# Density of states near the Fermi level and surface energy of films with (100) faces that contain titanium

The density of states near the Fermi level and surface energy given here for 13 films with (100) faces that contain titanium were obtained by calculation, using PBEsol as implemented in VASP 6.6.1.

| crystal | crystal structure | film | DOS within 0.2 eV of the Fermi level (states/eV per atom) | surface energy (J/m²) |
|---|---|---|---|---|
| TiTaCo2Si2(100) | Pmn2_1 | 5.5 Å | 0.9 | 3.0 |
| TiGa3(100) | I4/mmm | 7.5 Å | 0.7 | 1.7 |
| TiTaSi3Ge(100) | C2 | 4.2 Å | 0.5 | 1.7 |
| Ti5MoN6(100) | C2/m | 8.9 Å | 0.5 | 2.8 |
| Ti4MoN5(100) | C2/m | 8.6 Å | 0.5 | 2.9 |
| Ti2N(100) | I4_1/amd | 6.2 Å | 0.6 | 2.1 |
| ZrHfTi2N4(100) | I4/mmm | 4.4 Å | 0.5 | 1.6 |
| ZrHf3Ti2N6(100) | C2/m | 4.7 Å | 0.6 | 3.1 |
| ZrTiSi2(100) | Pmn2_1 | 5.5 Å | 0.6 | 2.1 |
| ZrTiSn2(100) | Pmn2_1 | 6.3 Å | 0.8 | 1.3 |
| TiMoSi3Ge(100) | C2 | 8.3 Å | 0.6 | 2.0 |
| HfTi3(100) | Imm2 | 9.0 Å | 1.1 | 2.0 |
| TiNiSi2(100) | Pmmn | 3.8 Å | 0.7 | 1.6 |

- The surface energy ranges from 1.3 J/m² for ZrTiSn2(100) to 3.1 J/m² for ZrHf3Ti2N6(100).
- In this table, the density of states near the Fermi level and the surface energy show no clear relation to each other.
- The mean surface energy is 2.5 J/m² for the 5 crystals that contain nitrogen and 1.9 J/m² for all the others.